**A comparison of volume per atom, minimum direct gap, density and lattice parameter c across crystals of space group C2/c**

For this report I calculated the volume per atom, minimum direct gap, density and lattice parameter c of 6 crystals of space group C2/c, using LAK in VASP 6.6.1, and the results are gathered in the table below.

```
crystal    volume per atom (Å³)  minimum direct gap (eV)  density (g/cm³)  c (Å)
V2O5                      10.42                     1.74              4.1  5.374
Ta2O5                     12.23                     3.96              8.6  5.586
TaPO5                     12.60                     4.28              5.5  7.441
Nb2O5                     12.61                     3.12              5.0  5.682
SbO2                      13.15                     2.95              6.5  5.453
Sr3Si2As4                 27.94                     1.45              4.1  7.482
```

The data suggest that the density tends to increase with the minimum direct gap, even if not every crystal follows this. TaPO5 and Ta2O5 are a case where the tendency fails, since TaPO5 has the larger minimum direct gap (4.28 eV compared with 3.96 eV) but a density that is lower (5.5 g/cm³ compared with 8.6 g/cm³). The minimum direct gap ranges from 1.45 eV for Sr3Si2As4 up to 4.28 eV for TaPO5.